Computed maximum zone-centre phonon frequency without LO shift, elastic constant C33 and bulk modulus for a set of crystals of space group P-3m1

The table below lists the maximum zone-centre phonon frequency without LO shift, elastic constant C33 and bulk modulus of 12 crystals of space group P-3m1, calculated with HSE06 in the unnamed code. Unlike the other columns, the mean atomic mass is determined by the formula alone and is not a result of the calculations.

| crystal | mean atomic mass (u) | max. phonon at Γ, no LO shift (cm⁻¹) | C33 (GPa) | bulk modulus (GPa) |
|---|---|---|---|---|
| Ti2VC3 | 30 | 733.6 | 598 | 299.78 |
| Nb2VC3 | 45 | 659.9 | 572 | 331.05 |
| ZrNbC2 | 52 | 710.0 | 541 | 282.23 |
| ZrTiC2 | 41 | 719.9 | 491 | 251.38 |
| AlCo2Ge2 | 58 | 357.8 | 405 | 156.04 |
| TiAlWC | 68 | 702.4 | 342 | 181.21 |
| Al3Co2 | 40 | 384.5 | 313 | 155.94 |
| Y2O3 | 45 | 504.4 | 185 | 151.45 |
| Y3Mg2Al | 57 | 240.7 | 127 | 51.72 |
| Y3Mg2Sn | 72 | 246.1 | 124 | 52.03 |
| Y3Mg2Zn | 63 | 236.2 | 112 | 47.93 |
| Y2S3 | 55 | 308.9 | 83 | 71.70 |

The bulk modulus is highest for Nb2VC3 (331.05 GPa) and lowest for Y3Mg2Zn (47.93 GPa). For most of the crystals, a higher bulk modulus goes together with a higher elastic constant C33. Not all crystals follow this pattern. The bulk modulus is higher for Y2S3 (71.70 GPa) than for Y3Mg2Al (51.72 GPa), whereas the elastic constant C33 of Y2S3 (83 GPa) is lower than that of Y3Mg2Al (127 GPa). The 5 crystals that contain carbon have a mean bulk modulus of 269.13 GPa, compared with 98.12 GPa for the remainder.